Crystals that contain vanadium and their mean nearest-neighbour distance and density

Below you'll find 18 crystals that contain vanadium with their mean nearest-neighbour distance and density. These are calculated values. The method was SevenNet-0, run in SevenNet. The mean atomic mass was not calculated. It is read off from the formula of each crystal.

```
crystal              mean nearest-neighbour distance (Å)  density (g/cm³)  mean atomic mass (u)
Ca2ScVO6 (I4/m)                                     2.03            3.817                    27
VCrCN (R3m)                                         2.04            6.128                    32
VCo2Sn (Heusler)                                    2.61            8.734                    72
TaNbV2O10 (Pm)                                      1.81            4.712                    38
VAs (NiAs type)                                     2.51            6.777                    63
CaV2As2 (P-3m1)                                     2.55            4.992                    58
NbVN2 (P4/mmm)                                      2.15            7.101                    43
V4AgBiO12 (P-1)                                     1.81            4.238                    40
YVCoAg (Amm2)                                       2.51            6.730                    77
LaVO3 (Pnma)                                        2.10            6.230                    48
HfV3N4 (Cmmm)                                       2.08            8.503                    48
VAlO3 (R-3)                                         1.91            4.305                    25
V2Co (antifluorite)                                 2.40            6.272                    54
Ta2Nb2VMoN6 (P-6)                                   2.07            9.514                    65
VSi3 (Pm-3n)                                        2.45            4.170                    34
V4Co3Sn4 (P3m1)                                     2.55            8.151                    78
VRuSi4 (P4/mmm)                                     2.49            4.931                    44
TaVCN (R3m)                                         2.12           10.557                    64
```

Crystals with a higher mean atomic mass mostly have a larger mean nearest-neighbour distance as well. It is a tendency, not a strict rule. Against this, Ta2Nb2VMoN6 has a higher mean atomic mass than VRuSi4 (65 u against 44 u). Its mean nearest-neighbour distance, 2.07 Å, is smaller than that of VRuSi4, 2.49 Å. Calculations like these do not show whether all of these crystals can be made. Some of them exist only on paper.